For 7 point defects in crystals that contain aluminium, we worked out the maximum atomic spin moment and gap between filled and empty levels. The method was LDA, and the program was GPAW. The table shows the values.

\begin{tabular}{lrrrr}
\hline
crystal & crystal structure & defect & max. spin moment of an atom (μB) & gap between filled and empty levels (eV) \\
\hline
ScAl5N6 & R3 & Zn-doped, cell of 48 atoms & 0.119 & 0.051 \\
Mg2NbAlO6 & R3 & Si-doped, cell of 40 atoms & 0.209 & 0.078 \\
LuAlO3 & R32 & 4.17\% P & 0.222 & 0.363 \\
Al3AsP2 & I-4m2 & Ti-doped, cell of 30 atoms & 0.597 & 0.000 \\
Al3As2P & P3m1 & Ti-doped, cell of 36 atoms & 0.615 & 0.000 \\
Al2CoO4 & spinel & O vacancy, cell of 27 atoms & 2.363 & 0.032 \\
AlN & zinc blende & 12.5\% Co & 2.511 & 0.000 \\
\hline
\end{tabular}

Of the crystals in the table, 3 contain oxygen. On average, their gap between filled and empty levels is 0.158 eV. For the remaining ones it is 0.013 eV. There is a trend in the table. Crystals with a larger maximum atomic spin moment tend to have a smaller gap between filled and empty levels. Compare LuAlO3 with 4.17% P with Zn-doped ScAl5N6. The maximum atomic spin moment is larger for LuAlO3 with 4.17% P (0.222 μB) than for Zn-doped ScAl5N6 (0.119 μB). But the gap between filled and empty levels of LuAlO3 with 4.17% P (0.363 eV) is larger than that of Zn-doped ScAl5N6 (0.051 eV).